The following 10 crystals of four elements are listed with their maximum zone-centre phonon frequency without LO shift and minimum optical phonon frequency, as calculated with SevenNet-l3i5 in the program SevenNet.

| crystal | structure | max. phonon at Γ, no LO shift (cm⁻¹) | min. optical phonon at Γ (cm⁻¹) |
|---|---|---|---|
| Sc2FeRuO6 | C2/m | 711.9 | -248.66 |
| ZrSn2PbO6 | P4/mmm | 743.1 | -223.16 |
| TaMoSb2O8 | I-4 | 799.8 | -112.37 |
| Sr2CaTa3O9 | P4/mmm | 645.2 | -87.50 |
| MgZnCdSe3 | P3m1 | 277.3 | 37.07 |
| Sr2ZrHfO6 | Pmm2 | 745.5 | 45.71 |
| CsAlSiO4 | P6_3 | 1050.2 | 63.80 |
| MnCoNiPt | Pmmm | 249.0 | 64.53 |
| TaNb3As2P2 | Pmm2 | 340.5 | 66.21 |
| Mn4FeNiB4 | C2/m | 819.3 | 116.79 |

The minimum optical phonon frequency does not follow the maximum zone-centre phonon frequency without LO shift in any clear way for these crystals. Of the crystals in the table, Mn4FeNiB4 has the highest minimum optical phonon frequency at 116.79 cm⁻¹, and Sc2FeRuO6 has the lowest, at -248.66 cm⁻¹. With 743.1 cm⁻¹ and 745.5 cm⁻¹, ZrSn2PbO6 and Sr2ZrHfO6 are nearly matched in maximum zone-centre phonon frequency without LO shift. In minimum optical phonon frequency, however, they differ clearly: -223.16 cm⁻¹ for ZrSn2PbO6 and 45.71 cm⁻¹ for Sr2ZrHfO6. On average, the minimum optical phonon frequency is -93.70 cm⁻¹ for the 6 crystals that contain oxygen and 71.15 cm⁻¹ for the rest. A negative entry in the phonon table should be read as an imaginary frequency. Such a frequency means that this form of the structure is not stable.